# Crystals of two elements: computed density and volume per atom

The table below lists the density and volume per atom of 19 crystals of two elements, calculated with EAM in LAMMPS. The column with the mean atomic mass is derived from the formula, not from the calculated results.

```
crystal   structure  density (g/cm³)  mean atomic mass (u)  volume per atom (Å³)
TaAu3         Fm-3m            17.81                192.96                 18.00
TaPt      CsCl type            17.76                188.01                 17.58
AlAg5         P-62m             9.17                 94.39                 17.09
AgAu           Pmmn            15.04                152.42                 16.82
AlAg       I4_1/amd             6.68                 67.43                 16.76
Ti2W3        I4/mmm            13.04                129.45                 16.49
W3Mo         P4/mmm            16.92                161.87                 15.89
TiMo6          C2/m             9.31                 89.08                 15.88
W7Mo           C2/m            18.10                172.85                 15.86
ZrNi      CsCl type             7.96                 74.96                 15.65
Pd7W          Fm-3m            12.66                116.10                 15.23
FePt2        I4/mmm            18.31                148.67                 13.49
AlCu            P-1             5.59                 45.26                 13.44
Cu3Au        I4/mmm            12.20                 96.90                 13.19
Fe2Pd         P-3m1             9.37                 72.70                 12.89
TiCu7         P-6m2             8.04                 61.59                 12.71
Al4Cu15      P4/mmm             7.49                 55.85                 12.38
Co3Pd          Pmmm             9.59                 70.80                 12.25
Fe3Co    Cu3Au type             8.10                 56.62                 11.61
```

The largest volume per atom in the table is found for TaAu3 (18.00 Å³), and the smallest volume per atom for Fe3Co (11.61 Å³). Where a crystal has a larger volume per atom than another, its mean atomic mass is in most cases higher as well. An exception is found for AlAg and FePt2: AlAg has the larger volume per atom of the two (16.76 Å³ against 13.49 Å³), yet its mean atomic mass is lower (67.43 u against 148.67 u). Likewise, for AlAg5 and W7Mo the volume per atom is larger for AlAg5 (17.09 Å³ against 15.86 Å³), while the mean atomic mass of AlAg5 is lower (94.39 u against 172.85 u). The mean atomic mass of W3Mo (161.87 u) and that of TiMo6 (89.08 u) differ clearly, even though their volume per atom is almost the same (15.89 Å³ and 15.88 Å³). The mean volume per atom is 12.66 Å³ for the 3 crystals that contain iron and 15.33 Å³ for all others in the table.